Listed are 8 films with (100) faces. For each, density of states near the Fermi level, surface energy and work function were calculated with PBEsol, using GPAW 26.7.0.

| crystal | crystal structure | film | DOS within 0.2 eV of the Fermi level (states/eV per atom) | surface energy (J/m²) | work function (eV) |
|---|---|---|---|---|---|
| PdPtSi2(100) | Pmn2_1 | 3.5 Å | 0.6 | 1.4 | 4.901 |
| Al6Co2RhRu3(100) | P2/m | 12.4 Å | 0.7 | 2.5 | 4.862 |
| CoNiSi4(100) | Pmmn | 3.8 Å | 0.4 | 1.7 | 4.710 |
| Ta3Ga2(100) | P4/mbm | 10.3 Å | 0.7 | 2.9 | 4.455 |
| YCo2Ge2(100) | I4/mmm | 3.9 Å | 0.9 | 1.8 | 4.302 |
| Al6Ga(100) | C2/m | 4.7 Å | 0.5 | 1.0 | 4.183 |
| Al2Cu(100) | C2/m | 11.9 Å | 0.3 | 1.2 | 4.157 |
| CuW(100) | P4/nmm | 4.8 Å | 0.8 | 2.9 | 3.982 |

Of all entries, PdPtSi2(100) has the largest work function, at 4.901 eV, and CuW(100) the smallest, at 3.982 eV. The values of density of states near the Fermi level give no clear indication of work function here.